Results for work function and surface energy of films that contain nickel

Calculated values of the work function and surface energy are reported here for 12 films that contain nickel. All calculations were carried out in CP2K 2026.2 at the PBEsol level.

```
crystal          crystal structure    film  work function (eV)  surface energy (J/m²)
BaNi2AsP(100)                 I4mm   7.9 Å               3.731                    0.9
CoNiSi2(010)                Pmc2_1   5.8 Å               4.001                    3.4
TiNi(010)                   P2_1/m   6.0 Å               4.120                    2.5
In3Ni2(0001)                 P-3m1   5.3 Å               4.460                    1.1
Zn2NiCu(110)                  Pmmm   4.2 Å               4.630                    1.4
Ni3Sb(100)                    Pmmn   4.2 Å               4.642                    1.3
NiSi(001)                    P2_13   6.7 Å               4.776                    1.2
NiPd2RuGe2(001)              P-4m2   6.4 Å               4.778                    1.4
NiRhAs(100)                 P4/nmm   7.1 Å               4.862                    1.8
NiPdSi(010)                   Amm2  16.9 Å               4.894                    1.8
NiAs(11-20)              NiAs type   7.3 Å               5.002                    1.2
NiIrSiGe(010)               Pmc2_1   5.9 Å               5.069                    2.8
```

For NiIrSiGe(010) a work function of 5.069 eV was obtained, the largest in the set, and for BaNi2AsP(100) one of 3.731 eV, the smallest. The work function does not follow the surface energy in any clear way here.